### Outward shift of the neighbours and defect formation energy of point defects in crystals that contain carbon

In the table, 13 point defects in crystals that contain carbon are given with their outward shift of the neighbours and defect formation energy, which were obtained from PET-MAD-S 1.6 calculations in UPET 0.3.1.

\begin{tabular}{lrrrr}
\hline
crystal & crystal structure & defect & mean outward shift of neighbours (Å) & defect formation energy (eV) \\
\hline
NbVC2 & R-3m & V vacancy, cell of 27 atoms & 0.03 & 4.518 \\
HfTi2CN2 & P3m1 & Ti vacancy (next to 6 N), +2.4\% biaxial strain in the (0001) plane, cell of 23 atoms & 0.10 & 4.241 \\
Si2Ge5C5 & Pm & C-on-Si antisite (3-fold site), cell of 24 atoms & -0.04 & 3.832 \\
Si5GeC4 & Cm & Ge-on-C antisite (site 3 of 4), cell of 30 atoms & 0.29 & 3.439 \\
Zr2CN & P4/mmm & Zr vacancy (next to 6 N), cell of 47 atoms & 0.09 & 3.201 \\
Hf2CN & P-3m1 & C-on-N antisite, cell of 36 atoms & -0.01 & 2.164 \\
Nb2W2CN3 & Pm & N vacancy (site 3 of 3), cell of 23 atoms & 0.00 & 2.018 \\
Zr2Hf2CN3 & R-3m & C vacancy, cell of 31 atoms & 0.06 & 1.925 \\
Ge5C & P3m1 & C vacancy, cell of 23 atoms & -0.20 & 1.143 \\
Si5Ge2C3 & P3m1 & Si-on-C antisite (site 1 of 3), cell of 30 atoms & 0.30 & 0.528 \\
TaNbC2 & P-6m2 & Ta-on-Nb antisite, cell of 32 atoms & -0.01 & -0.107 \\
Si4GeC2 & R3m & Si vacancy (site 4 of 8), cell of 41 atoms & 0.05 & -0.194 \\
SiC & Imm2 & Si-on-C antisite (site 3 of 3), cell of 30 atoms & 0.30 & -0.675 \\
\hline
\end{tabular}

Averaged over the 5 crystals that contain silicon, the outward shift of the neighbours is 0.18 Å. For the remaining crystals, the average is 0.01 Å. Between defect formation energy and outward shift of the neighbours, no clear connection can be made out for these crystals.

All defects are taken as neutral. Their energies are given for atoms exchanged with the pure elements.